## Data set on crystals of the Cu3Au type, with shear modulus, elastic constant C11, maximum zone-centre phonon frequency without LO shift and lattice parameter a

MACE-MPA-0 calculations in MACE 0.3.16 gave the shear modulus, elastic constant C11, maximum zone-centre phonon frequency without LO shift and lattice parameter a listed here for 13 crystals of the Cu3Au type.

| crystal | shear modulus (GPa) | C11 (GPa) | max. phonon at Γ, no LO shift (cm⁻¹) | a (Å) |
|---|---|---|---|---|
| AgBi3 | 6.6 | 51 | 46 | 4.873 |
| LaBi3 | 5.4 | 54 | 86 | 5.015 |
| LaPb3 | 19.5 | 67 | 103 | 4.958 |
| LaSn3 | 22.7 | 71 | 127 | 4.800 |
| YSn3 | 18.1 | 73 | 132 | 4.723 |
| NaPb3 | 12.1 | 46 | 133 | 4.923 |
| LaGe3 | 34.0 | 105 | 171 | 4.451 |
| AgPt3 | 58.5 | 236 | 177 | 3.990 |
| Ti3Ag | 17.4 | 115 | 192 | 4.091 |
| TaRh3 | 151.0 | 442 | 203 | 3.903 |
| Cu3Ag | 42.3 | 147 | 207 | 3.787 |
| FeCo3 | 47.1 | 164 | 216 | 3.563 |
| Al3Rh | 48.9 | 198 | 339 | 3.859 |

In maximum zone-centre phonon frequency without LO shift, the table spanned 46 cm⁻¹ (AgBi3) to 339 cm⁻¹ (Al3Rh). A tendency showed between lattice parameter a and maximum zone-centre phonon frequency without LO shift: as one rose, the other mostly fell. LaPb3 and AgBi3 did not fit the tendency. LaPb3 had the larger lattice parameter a, 4.958 Å against 4.873 Å, and still the higher maximum zone-centre phonon frequency without LO shift, 103 cm⁻¹ against 46 cm⁻¹. Another exception was found for NaPb3 and LaSn3. The lattice parameter a of NaPb3 was larger (4.923 Å against 4.800 Å for LaSn3), but its maximum zone-centre phonon frequency without LO shift of 133 cm⁻¹ was higher than the 127 cm⁻¹ of LaSn3. With a lattice parameter a of 3.903 Å, TaRh3 was close to Al3Rh at 3.859 Å. In maximum zone-centre phonon frequency without LO shift, however, the two stood apart, at 203 cm⁻¹ and 339 cm⁻¹. The series LaGe3 171 cm⁻¹, LaSn3 127 cm⁻¹, LaPb3 103 cm⁻¹ replaced one element by the next in its group, and each step lowered the maximum zone-centre phonon frequency without LO shift.